We used VASP with PBEsol to calculate the effective electron mass, effective hole mass, density and band gap of 7 crystals of space group I222, and the table summarizes what came out.

```
crystal     electron mass (mₑ)  hole mass (mₑ)  density (g/cm³)  band gap (eV)
MgZnSi2O6                  0.5           2.598            2.847           3.93
Na4ZnCdS4                  0.2           0.783            2.989           2.00
CaAg2SiS4                  0.3           0.350            4.199           0.39
KNaAlGaTe4                 0.3           0.518            4.712           0.78
LiInAg6S4                  1.2           0.871            5.498           1.10
CaAu2SiS4                  0.3           0.451            5.529           0.91
GaTlS2                     0.3           0.492            6.153           0.35
```

Of all the crystals listed, MgZnSi2O6 has the largest effective hole mass (2.598 mₑ) and CaAg2SiS4 the smallest (0.350 mₑ). There is a general tendency for the band gap to be larger where the effective hole mass is larger. KNaAlGaTe4 and CaAu2SiS4 run against this tendency. Although the effective hole mass of KNaAlGaTe4 is larger, 0.518 mₑ as against 0.451 mₑ, its band gap (0.78 eV) is smaller than that of CaAu2SiS4 (0.91 eV). Calculated band gaps at the PBEsol level tend to be smaller than measured ones.